Table of minimum direct gap and effective hole mass for crystals that contain molybdenum

For 9 crystals that contain molybdenum we computed the minimum direct gap and effective hole mass at the r2SCAN+D3(BJ) level in GPAW 26.7.0. The results are given in the following table. The mean atomic mass needs no calculation of this kind, since the formula fixes it.

```
crystal     structure  mean atomic mass (u)  minimum direct gap (eV)  hole mass (mₑ)
WMoTe4             Cm                 131.7                    1.138             1.3
MoTeSe          P-3m1                 100.8                    1.298             1.1
Mo2TeSe2S          Cm                  84.9                    0.771             1.1
Mo2TeSe2S      P2_1/m                  84.9                    1.359             1.1
WMoSe2S2        P-3m1                  83.6                    1.372             1.1
Mo4Te2SeS5         Cm                  73.2                    1.068             1.0
TaReMo2S8        Pmm2                  68.0                    1.534             0.7
WMo3S8           Pmm2                  60.7                    1.617             0.7
ZrMo2O8         P-3m1                  37.4                    3.620             2.9
```

As a rule of thumb for this table, the higher the mean atomic mass, the smaller the minimum direct gap, although the trend is not strict. For Mo2TeSe2S (P2_1/m) against Mo4Te2SeS5 it works the other way: the higher mean atomic mass belongs to Mo2TeSe2S (P2_1/m) (84.9 u against 73.2 u), but the minimum direct gap of Mo2TeSe2S (P2_1/m) is larger (1.359 eV against 1.068 eV). We see this again when comparing WMoTe4 with Mo2TeSe2S (Cm). The mean atomic mass is 131.7 u for WMoTe4 and 84.9 u for Mo2TeSe2S (Cm), and the minimum direct gap is 1.138 eV and 0.771 eV respectively, so WMoTe4 combines the higher mean atomic mass with the larger minimum direct gap of the two. If we take only the 5 crystals that contain tellurium, the mean minimum direct gap is 1.127 eV. For the rest it is 2.036 eV.